**Calculated band gaps of crystals that contain tellurium**

For 16 crystals that contain tellurium, the band gaps were calculated with PW91 in GPAW, and the results are collected in the table. Before these calculations, the structures were relaxed with a different method, r2SCAN. The column for mean atomic mass is derived from the formula rather than from the calculations.

```
crystal        structure  band gap (eV)  mean atomic mass (u)
Pb2TeO5             C2/m            1.6                  77.7
Mg3Zn5Te8             Pm            1.5                  88.8
ZnBeHgTe3             Cm            0.9                 109.6
Zn2TeSe             P3m1            0.5                  84.3
Zn2PbTe2Se          Imm2            0.9                 112.0
Zn2Cd2HgTe5           Cm            0.4                 119.4
Tl2CdGeTe4         I-42m            0.4                 138.0
Cd5HgTe6            C2/m            0.0                 127.4
Cd2PbTe2Se          Imm2            1.0                 127.7
ZrGeTe4           Cmc2_1            0.3                 112.4
Mg4TeSeS2             Cm            2.0                  46.0
Ge2Sn6Te2Se5S         Pm            0.8                  96.2
ZrTeH2O6             R-3            2.6                  31.7
TiTeH2O6             R-3            1.8                  27.3
ZnCdHgTe3             Cm            0.3                 126.9
BiP3Te4Se2          Imm2            0.0                  97.0
```

The mean atomic mass and the band gap broadly move in opposite directions: where the mean atomic mass is higher, the band gap is mostly smaller. The trend does not hold everywhere. Compared with BiP3Te4Se2, Cd2PbTe2Se has a higher mean atomic mass (127.7 u against 97.0 u), but its band gap is larger (1.0 eV against 0.0 eV). Grouping the table shows a mean band gap of 2.0 eV among the 3 crystals that contain oxygen and of 0.7 eV among the remainder.